Distance to the site's neighbours and change in volume per atom in germanium-doped crystals

The distance to the site's neighbours and change in volume per atom shown here were calculated for 8 germanium-doped crystals with the unnamed code at the PBEsol level.

\begin{tabular}{lrrrr}
\hline
crystal & crystal structure & defect & mean distance to neighbours (Å) & change in volume (\%) \\
\hline
TiAl2 & I4\_1/amd & Ge-doped, cell of 24 atoms & 2.8220 & -0.4 \\
InSb & wurtzite & Ge-doped, cell of 36 atoms & 2.6297 & -1.4 \\
TaNbP2 & Pc & Ge-doped, cell of 32 atoms & 2.5763 & 0.6 \\
Cu3PSe4 & I-42m & Ge-doped, cell of 32 atoms & 2.3979 & 0.7 \\
TiO2 & P4\_2/mnm & Ge-doped, cell of 48 atoms & 1.9221 & 3.0 \\
Ti2SnC & P6\_3/mmc & Ge-doped, +1.6\% biaxial strain in the (0001) plane, cell of 32 atoms & 3.0310 & -0.8 \\
Al4Ga2As3P3 & P3m1 & Ge-doped, cell of 48 atoms & 2.4451 & 0.3 \\
In2SbAs & R3m & Ge-doped, cell of 28 atoms & 2.6028 & -1.6 \\
\hline
\end{tabular}

For most crystals, the larger the change in volume per atom, the smaller the distance to the site's neighbours. The trend does not always hold. Ge-doped TiAl2 has a larger change in volume per atom than Ge-doped In2SbAs (-0.4 % against -1.6 %), yet its distance to the site's neighbours is larger: 2.8220 Å compared with 2.6028 Å. Ge-doped Ti2SnC and Ge-doped TiO2 mark the two ends of the range in distance to the site's neighbours, with 3.0310 Å and 1.9221 Å.